The table lists lattice parameter a and density for 10 crystals of space group P-62m that contain nitrogen. All values were calculated with r2SCAN in VASP.

```
crystal    a (Å)  density (g/cm³)
Ca2H3NO6   6.330             2.77
TaNb5C3N3  5.255             9.17
Ta2NbN3    5.215            12.05
TaN        5.212            14.18
Ta5NbN6    5.211            13.12
TaNb2N3    5.160            10.45
Ta2RuN3    5.156            12.62
Hf3WMo2N6  5.144            12.79
Nb2VN3     5.071             7.58
TaV5N6     4.848             8.08
```

Ca2H3NO6 and TaV5N6 mark the two ends of the range in lattice parameter a, with 6.330 Å and 4.848 Å. In this table, density and lattice parameter a show no clear relation.